Crystals that contain tellurium: formation energy, mean nearest-neighbour distance and density

We calculated the formation energy, mean nearest-neighbour distance and density of 14 crystals that contain tellurium with PET-OMat-S. The calculations were run in UPET 0.3.1. The results are in the table. The mean atomic mass is not a calculated result. It follows from the formula.

```
crystal         structure  formation energy (eV/atom)  mean atomic mass (u)  mean nearest-neighbour distance (Å)  density (g/cm³)
Fe5NiTe6            P-3m1                        0.04                  92.0                               2.5640            8.360
GeSnBi2Sb2Te8          P2                       −0.09                 133.8                               2.9300            6.312
GeBi2Te3Se           Imm2                       −0.11                 136.1                               2.8259            6.395
MnHgTe2             P-4m2                       −0.14                 127.7                               2.7736            6.226
CdAg2SiTe4            I-4                       −0.19                 108.3                               2.6677            5.542
Ge2SnTe2Se             Cm                       −0.19                  99.7                               2.8030            5.815
Mn2ZnTe4           spinel                       −0.25                  98.0                               2.7026            5.969
Pb5Te2S3            I-4m2                       −0.33                 138.7                               2.9616            5.620
In4Te2SeS              Cm                       −0.37                 103.2                               2.8427            5.493
Sn2Pb2Te3Se        I4/mmm                       −0.37                 139.2                               3.1518            6.990
Al3AgAsPTe2    I2_12_12_1                       −0.42                  68.7                               2.5314            4.316
Pb3TeSe2             C2/c                       −0.51                 151.2                               3.1196            7.894
Ga2TeS2            I4_1md                       −0.57                  66.2                               2.3769            4.071
Mg3SnTe2Se2          Pmmm                       −0.79                  75.6                               2.8899            4.880
```

The mean atomic mass and the mean nearest-neighbour distance tend to rise together. A crystal with a higher mean atomic mass usually has a larger mean nearest-neighbour distance too. CdAg2SiTe4 does not fit the trend when compared with Mg3SnTe2Se2. It has the higher mean atomic mass of the two (108.3 u and 75.6 u). However, its mean nearest-neighbour distance is smaller (2.6677 Å and 2.8899 Å). The mean nearest-neighbour distance is largest for Sn2Pb2Te3Se, at 3.1518 Å. It is smallest for Ga2TeS2, at 2.3769 Å.